Crystals of two elements compared by formation energy, mean nearest-neighbour distance and density

For 9 crystals of two elements, the formation energy, mean nearest-neighbour distance and density were calculated with PBE+D3(BJ), using CP2K 2026.2. The results are collected in the table that follows. Mean atomic masses follow from the chemical formulas and are therefore not computed quantities.

```json
[
  {"crystal": "LaBi2", "structure": "Cmce", "mean atomic mass (u)": 186, "formation energy (eV/atom)": -0.76, "mean nearest-neighbour distance (Å)": 3.2195, "density (g/cm³)": 9.477},
  {"crystal": "InHg2", "structure": "I4/mmm", "mean atomic mass (u)": 172, "formation energy (eV/atom)": -0.02, "mean nearest-neighbour distance (Å)": 3.1988, "density (g/cm³)": 11.299},
  {"crystal": "BiSb", "structure": "zinc blende", "mean atomic mass (u)": 165, "formation energy (eV/atom)": 0.37, "mean nearest-neighbour distance (Å)": 3.0665, "density (g/cm³)": 6.186},
  {"crystal": "BiSe", "structure": "P-3m1", "mean atomic mass (u)": 144, "formation energy (eV/atom)": -0.34, "mean nearest-neighbour distance (Å)": 2.9448, "density (g/cm³)": 8.155},
  {"crystal": "BaTe", "structure": "rock salt", "mean atomic mass (u)": 132, "formation energy (eV/atom)": -1.79, "mean nearest-neighbour distance (Å)": 3.4933, "density (g/cm³)": 5.160},
  {"crystal": "TlAg3", "structure": "Fm-3m", "mean atomic mass (u)": 132, "formation energy (eV/atom)": 0.12, "mean nearest-neighbour distance (Å)": 2.9074, "density (g/cm³)": 11.585},
  {"crystal": "SiSn", "structure": "P-6m2", "mean atomic mass (u)": 73, "formation energy (eV/atom)": 0.15, "mean nearest-neighbour distance (Å)": 2.4870, "density (g/cm³)": 4.462},
  {"crystal": "CuO2", "structure": "Cmcm", "mean atomic mass (u)": 32, "formation energy (eV/atom)": -0.04, "mean nearest-neighbour distance (Å)": 1.9106, "density (g/cm³)": 5.484},
  {"crystal": "NaS", "structure": "P-62m", "mean atomic mass (u)": 28, "formation energy (eV/atom)": -0.97, "mean nearest-neighbour distance (Å)": 2.4943, "density (g/cm³)": 2.117}
]
```

The mean nearest-neighbour distance ranges from 1.9106 Å for CuO2 to 3.4933 Å for BaTe. A higher mean atomic mass usually goes along with a larger mean nearest-neighbour distance, although the pattern is not strict. One departure from the rule concerns BiSb and BaTe. Although BiSb has the higher mean atomic mass (165 u, compared with 132 u), its mean nearest-neighbour distance of 3.0665 Å is smaller than the 3.4933 Å of BaTe.